# Crystals of space group I4/mmm: calculated volume per atom and Drude plasma energy

The table below lists the volume per atom and Drude plasma energy of 8 crystals of space group I4/mmm, all calculated with r2SCAN+D3(BJ) in the unnamed plane-wave code.

```
crystal  volume per atom (Å³)  Drude plasma energy (eV)
V2Al                     13.8                       4.2
Cu2AgAu                  14.1                       8.6
V2Ga                     13.4                       4.1
Cu2AgPt                  13.5                       6.7
V2In                     15.6                       4.2
AgAu3                    17.1                       8.4
AgPd3                    15.2                       5.0
V2Sn                     15.4                       3.9
```

No crystal in the table exceeds AgAu3 in volume per atom, which reaches 17.1 Å³ there, and none falls below V2Ga, at 13.4 Å³. The volume per atom and the Drude plasma energy do not appear to be connected in any evident way here.

If we change only one element and move it down its group, the volume per atom does not change in one direction: V2Al 13.8 Å³, V2Ga 13.4 Å³, V2In 15.6 Å³. By volume per atom alone, V2Ga (13.4 Å³) and Cu2AgPt (13.5 Å³) are hard to tell apart. Their Drude plasma energies, 4.1 eV and 6.7 eV, are clearly different.